**Table of maximum atomic spin moment and gap between filled and empty levels for point defects in crystals that contain nitrogen**

Each of the 9 point defects in crystals that contain nitrogen in the table has its maximum atomic spin moment and gap between filled and empty levels listed, as calculated with r2SCAN in GPAW 26.7.0.

| crystal | crystal structure | defect | max. spin moment of an atom (μB) | gap between filled and empty levels (eV) |
|---|---|---|---|---|
| Al3InN4 | Pm | 6.25% C | 0.2 | 0.842 |
| Na3BN2 | P2_1/c | N interstitial, cell of 25 atoms | 0.2 | 1.307 |
| Ta3NbN4O4 | Cm | 12.5% C | 0.2 | 0.412 |
| Si3Ge3N8 | R3 | Sb-doped, cell of 28 atoms | 0.2 | 0.378 |
| Si2N2O | Cmc2_1 | B-doped, cell of 30 atoms | 0.1 | 0.203 |
| AlN | wurtzite | Cd-doped, cell of 36 atoms | 0.1 | 0.000 |
| Si2GeN4 | P1 | N vacancy (site 6 of 16), cell of 27 atoms | 0.2 | 0.527 |
| Si3N4 | I-43d | Bi-doped, cell of 28 atoms | 0.1 | 0.338 |
| Ge2SnN4 | P2_1/m | Al-doped, cell of 28 atoms | 0.1 | 0.000 |

There is a tendency for the maximum atomic spin moment to be larger in crystals whose gap between filled and empty levels is larger.